### Films that contain tin: work function and density of states near the Fermi level

For 13 films that contain tin, the work function and density of states near the Fermi level were calculated with LDA using VASP, and the results are given below. All structures used here had first been relaxed with PBE.

```
crystal           crystal structure                    film  work function (eV)  DOS within 0.2 eV of the Fermi level (states/eV per atom)
LaNi2SiSn(100)                 I4mm                   8.5 Å                4.10                                                        0.7
AuSn4(001)                     Ccce                   6.7 Å                4.25                                                        0.6
GaSn(10-10)               NiAs type                  15.3 Å                4.38                                                        0.4
Ge3Sn4(001)                    C2/m                  18.5 Å                4.41                                                        0.5
PdPtSn8(100)                   C222                  13.1 Å                4.43                                                        0.5
Mg2Sn2As3(11-20)                R3m                  10.1 Å                4.45                                                        0.2
LuAuSn(110)                       –  7 Å, Au at the surface                4.48                                                        1.0
Ti9In2Sn(0001)                    –  7 Å, In at the surface                4.51                                                        1.6
GeSn(100)                      Pmm2        15.3 Å, H-capped                4.53                                                        0.0
Lu3AuHg2Sn3(110)                  –  7 Å, Hg at the surface                4.54                                                        0.6
ZrSn2(010)                     Fddd                  12.1 Å                4.62                                                        0.6
CuAuSn(001)                  I4/mmm                  13.0 Å                4.80                                                        0.3
NiCuAgSn(110)                 F-43m                   6.6 Å                4.90                                                        0.5
```

The work function ranges from 4.10 eV for LaNi2SiSn(100) to 4.90 eV for NiCuAgSn(110). Comparing the density of states near the Fermi level with the work function across the table reveals no clear pattern.